### Crystals that contain cadmium: volume per atom and density

For 15 crystals that contain cadmium, this entry gives volume per atom and density as obtained from PBEsol calculations in the unnamed plane-wave code.

| crystal | structure | volume per atom (Å³) | density (g/cm³) |
|---|---|---|---|
| AlCd2AgTe4 | P1 | 32.12 | 5.62 |
| Mg2CdWTe6 | Fm-3m | 32.12 | 5.74 |
| CdSnSbI | Pmmn | 29.73 | 6.70 |
| CdSe | wurtzite | 28.13 | 5.65 |
| Ca3In3CdPb | R-3m | 27.51 | 5.92 |
| Cd2SeS | Cm | 26.36 | 5.29 |
| CdCuAgSnSe4 | I-4 | 25.53 | 5.84 |
| LiAlCd2Se4 | I-42m | 25.42 | 4.69 |
| Mg2CdS3 | Cc | 23.22 | 3.07 |
| Zn3CdS4 | P-43m | 20.49 | 4.42 |
| CaZn5CdPt5 | P3m1 | 17.16 | 11.73 |
| MgCd3Co2O6 | P31m | 13.65 | 5.83 |
| ZnCdC2N4 | R-3m | 11.72 | 4.57 |
| MgCdO2 | R-3m | 11.15 | 6.28 |
| Cd2NiH4 | Cmmm | 9.88 | 6.90 |

In this set, the volume per atom does not follow the density in any recognizable way. Dividing the mean atomic mass by the volume per atom gives the density. When the mass is in u and the volume in Å³, the quotient times 1.6605 is the density in g/cm³. Split by whether they contain zinc, the crystals give mean volumes per atom of 16.46 Å³ for the 3 that do and 23.73 Å³ for the others. CdCuAgSnSe4 and MgCd3Co2O6 have nearly the same density, 5.84 g/cm³ and 5.83 g/cm³, but clearly different volumes per atom, 25.53 Å³ and 13.65 Å³.